Listed are 6 crystals with the rock-salt structure with their minimum direct gaps, as calculated by WC in GPAW. Prior to these calculations, the structures had been relaxed with PBEsol. The mean atomic mass is not a result of the calculations but follows from the formula.

\begin{tabular}{lrr}
\hline
crystal & minimum direct gap (eV) & mean atomic mass (u) \\
\hline
TlF & 1.768 & 111.7 \\
SrTe & 2.393 & 107.6 \\
ZnO & 2.250 & 40.7 \\
NaCl & 5.036 & 29.2 \\
KF & 6.267 & 29.0 \\
MgS & 3.729 & 28.2 \\
\hline
\end{tabular}

Crystals with a larger minimum direct gap tend to have a lower mean atomic mass, though not without exceptions. An exception is seen for SrTe and ZnO: SrTe has the larger minimum direct gap of the two (2.393 eV against 2.250 eV), yet its mean atomic mass is higher (107.6 u against 40.7 u). Of the crystals listed, KF has the largest minimum direct gap, at 6.267 eV, and TlF the smallest, at 1.768 eV.